## Computed volume per atom, formation energy and density for crystals that contain titanium

Calculated values of volume per atom, formation energy and density for 12 crystals that contain titanium are collected in the table. All calculations used revTPSS and were run in VASP.

<table>
<tr><th>crystal</th><th>structure</th><th>volume per atom (Å³)</th><th>formation energy (eV/atom)</th><th>density (g/cm³)</th></tr>
<tr><td>Ti3Pd2</td><td>I4/mmm</td><td>15.640</td><td>-0.39</td><td>7.6</td></tr>
<tr><td>TiRuCN</td><td>R3m</td><td>9.998</td><td>-0.44</td><td>7.3</td></tr>
<tr><td>Ti2TaVSi4</td><td>Pmmm</td><td>14.107</td><td>-0.52</td><td>6.5</td></tr>
<tr><td>Ti2MoSi4Ge2</td><td>C222</td><td>13.951</td><td>-0.63</td><td>5.9</td></tr>
<tr><td>Ti2TaSi4Ge2</td><td>C222</td><td>14.326</td><td>-0.63</td><td>6.9</td></tr>
<tr><td>TiNbC2</td><td>P4/mmm</td><td>10.658</td><td>-0.89</td><td>6.4</td></tr>
<tr><td>Zr3Ti2Si3</td><td>P6_3/mcm</td><td>17.204</td><td>-0.96</td><td>5.5</td></tr>
<tr><td>TiSe2</td><td>I4_1/amd</td><td>21.895</td><td>-0.99</td><td>5.2</td></tr>
<tr><td>TiS2</td><td>I4_1/amd</td><td>19.414</td><td>-1.18</td><td>3.2</td></tr>
<tr><td>ZrTiSn2O6</td><td>P4mm</td><td>13.455</td><td>-2.39</td><td>5.8</td></tr>
<tr><td>TiO2</td><td>P6_222</td><td>20.201</td><td>-2.90</td><td>2.2</td></tr>
<tr><td>TiO2</td><td>I4_1/amd</td><td>11.653</td><td>-3.04</td><td>3.8</td></tr>
</table>

No crystal in the table exceeds Ti3Pd2 in formation energy, at -0.39 eV/atom, and none falls below TiO2 (I4_1/amd), at -3.04 eV/atom. Crystals with a higher density tend to have a higher formation energy as well. Compared with TiSe2, ZrTiSn2O6 has a higher density (5.8 g/cm³ against 5.2 g/cm³) but a lower formation energy (-2.39 eV/atom against -0.99 eV/atom), contrary to the trend. Ti2MoSi4Ge2 and ZrTiSn2O6 have nearly the same density, 5.9 g/cm³ and 5.8 g/cm³, but clearly different values of formation energy, -0.63 eV/atom and -2.39 eV/atom.